Computed values of distance to the site's neighbours and substitution energy for point defects in crystals that contain yttrium

The following table contains distance to the site's neighbours and substitution energy for 11 point defects in crystals that contain yttrium. The values were calculated with VASP at the PBEsol level.

```json
[
  {"crystal": "YS", "crystal structure": "rock salt", "defect": "Te-doped, cell of 32 atoms", "mean distance to neighbours (Å)": 2.9217, "substitution energy (eV)": 2.18},
  {"crystal": "YAlN2", "crystal structure": "R-3m", "defect": "Hg-doped, cell of 28 atoms", "mean distance to neighbours (Å)": 2.4015, "substitution energy (eV)": 6.04},
  {"crystal": "Y2O3", "crystal structure": "R-3c", "defect": "La-doped, cell of 30 atoms", "mean distance to neighbours (Å)": 2.4140, "substitution energy (eV)": 0.56},
  {"crystal": "YAl2Ru3", "crystal structure": "P6/mmm", "defect": "Bi-doped, cell of 36 atoms", "mean distance to neighbours (Å)": 2.6249, "substitution energy (eV)": 1.96},
  {"crystal": "YVO4", "crystal structure": "I4_1/amd", "defect": "Nb-doped, cell of 36 atoms", "mean distance to neighbours (Å)": 1.8319, "substitution energy (eV)": -0.24},
  {"crystal": "YScN2", "crystal structure": "P4/mmm", "defect": "O-doped, cell of 32 atoms", "mean distance to neighbours (Å)": 2.3852, "substitution energy (eV)": -3.23},
  {"crystal": "YNi5", "crystal structure": "P6/mmm", "defect": "Sr-doped, cell of 36 atoms", "mean distance to neighbours (Å)": 3.0359, "substitution energy (eV)": 2.02},
  {"crystal": "Y2MgC2", "crystal structure": "P-6m2", "defect": "In-doped, cell of 35 atoms", "mean distance to neighbours (Å)": 2.2037, "substitution energy (eV)": -0.15},
  {"crystal": "YAgO2", "crystal structure": "P6_3/mmc", "defect": "Cl-doped, cell of 32 atoms", "mean distance to neighbours (Å)": 2.7112, "substitution energy (eV)": 2.98},
  {"crystal": "YScTa2O8", "crystal structure": "P2", "defect": "Nb-doped, cell of 24 atoms", "mean distance to neighbours (Å)": 2.0046, "substitution energy (eV)": 0.52},
  {"crystal": "YRh2Si2", "crystal structure": "I4/mmm", "defect": "Au-doped, cell of 25 atoms", "mean distance to neighbours (Å)": 2.4954, "substitution energy (eV)": 1.68}
]
```

Crystals with a higher substitution energy tend to have a larger distance to the site's neighbours as well. Against this trend, the distance to the site's neighbours of Hg-doped YAlN2 (2.4015 Å) is smaller than that of Bi-doped YAl2Ru3 (2.6249 Å), even though the substitution energy of Hg-doped YAlN2 (6.04 eV) is higher than that of Bi-doped YAl2Ru3 (1.96 eV). The highest substitution energy in the table is found for Hg-doped YAlN2 (6.04 eV), the lowest for O-doped YScN2 (-3.23 eV). All defects are neutral. Their energies are given for atoms exchanged with the pure elements.